For 9 crystals that contain silver I ran r2SCAN calculations in VASP to get the band gap and effective hole mass. The values are in the table.

```
crystal,structure,band gap (eV),hole mass (mₑ)
K2AgBiCl6,Fm-3m,2.13,0.413
Li2AgPSe4,I-42m,1.65,0.958
CuAg3Sb4S8,Pm,1.07,1.469
Zn2AgBO4,I-42m,0.91,1.445
VAgO3,Fd-3m,0.91,0.786
AlCd2AgTe4,P1,0.61,0.511
GaAgHg2S4,Pmn2_1,0.60,0.267
BaTiAg2S4,I222,0.59,0.349
Ga2AgAsSe2,I-4m2,0.33,0.133
```

The band gap of K2AgBiCl6, 2.13 eV, is the largest band gap here, while that of Ga2AgAsSe2, 0.33 eV, is the smallest band gap. Where the effective hole mass is larger, the band gap is usually larger too. The rule is not strict. I note Zn2AgBO4 as an exception. Against K2AgBiCl6, it has the larger effective hole mass (1.445 mₑ against 0.413 mₑ), while its band gap is smaller (0.91 eV against 2.13 eV).